For 12 crystals of two elements, the Fermi velocity and density of states near the Fermi level come from calculations with PBEsol in CP2K. The table collects them. These calculations start from structures relaxed with a different method, PBE. The mean atomic mass column is not computed. It is fixed by the chemical formula.

```
crystal,mean Fermi velocity (×10⁵ m/s),DOS within 0.2 eV of the Fermi level (states/eV per atom),mean atomic mass (u)
Pt3W (I4/mmm),4.13,0.71,192.27
ZrIr3 (Cu3Au type),5.07,0.70,166.97
TiW2 (Fmmm),4.47,1.01,138.52
CuW (P4/mmm),4.88,0.80,123.69
LaY (NiAs type),2.84,1.40,113.91
Zr3Mn (P4/mmm),3.00,1.33,82.15
ZrGa3 (I4/mmm),7.32,0.28,75.10
WS3 (ReO3 type),5.38,0.64,70.00
Co3Cu (P-6m2),2.79,1.02,60.09
FeCo3 (P-6m2),2.62,1.03,58.16
NbC (rock salt),8.13,0.37,52.46
V2H (C2/m),3.34,0.73,34.30
```

Crystals with a higher Fermi velocity mostly have a lower density of states near the Fermi level. An exception to the trend: TiW2 has a higher Fermi velocity than V2H (4.47 ×10⁵ m/s against 3.34 ×10⁵ m/s), but a higher density of states near the Fermi level (1.01 states/eV per atom against 0.73 states/eV per atom). Likewise, CuW and Pt3W run against the tendency. For CuW, the Fermi velocity is 4.88 ×10⁵ m/s and the density of states near the Fermi level is 0.80 states/eV per atom. For Pt3W, the values are 4.13 ×10⁵ m/s and 0.71 states/eV per atom. So CuW has the higher Fermi velocity but the higher density of states near the Fermi level.